The table below lists the elastic constant C44, minimum optical phonon frequency and Young's modulus of 9 crystals of space group P3m1 that contain carbon, all calculated with PET-MAD-S 1.6 in UPET 0.3.1.

| crystal | C44 (GPa) | min. optical phonon at Γ (cm⁻¹) | Young's modulus (GPa) |
|---|---|---|---|
| ZrSi2C3 | 18 | 35 | 170 |
| GeSn3C2 | 40 | 55 | 117 |
| TiWC | 67 | 172 | 270 |
| NbSi4C5 | 85 | 100 | 320 |
| Nb5MoAs3C3 | 105 | 56 | 245 |
| NbW3CN3 | 110 | 68 | 360 |
| HfNbW4C6 | 176 | 54 | 354 |
| Nb2Mo2CN3 | 203 | 114 | 445 |
| Nb2W2CN3 | 218 | 98 | 473 |

Crystals with a higher Young's modulus tend to have a higher elastic constant C44 as well. Compare ZrSi2C3 and GeSn3C2: the Young's modulus is higher for ZrSi2C3 (170 GPa, against 117 GPa), while the elastic constant C44 is lower (18 GPa, against 40 GPa). The 6 crystals that contain niobium have a mean elastic constant C44 of 150 GPa, while the rest average 42 GPa.